### Refractive indices at 589 nm with excitons of crystals of two elements

Below are calculated values of refractive indices at 589 nm with excitons for 8 crystals of two elements. The calculations used HSE06+BSE in VASP. r2SCAN was used for the preceding structure relaxation. The column of mean atomic mass comes from the formula, not from the calculations.

\begin{tabular}{lrr}
\hline
crystal & mean atomic mass (u) & refractive index at 589 nm, with excitons \\
\hline
MgSe (rock salt) & 52 & 2.77 \\
SnO2 (P3\_221) & 50 & 2.10 \\
CdF2 (fluorite) & 50 & 1.70 \\
BAs (R-3m) & 43 & 3.58 \\
GaN (P4\_2/mnm) & 42 & 2.49 \\
Ge3N4 (I-43d) & 39 & 2.31 \\
SiS2 (I-42d) & 31 & 2.49 \\
SiO2 (rutile) & 20 & 1.85 \\
\hline
\end{tabular}

The mean atomic mass and the refractive index at 589 nm with excitons show no clear relation in this table.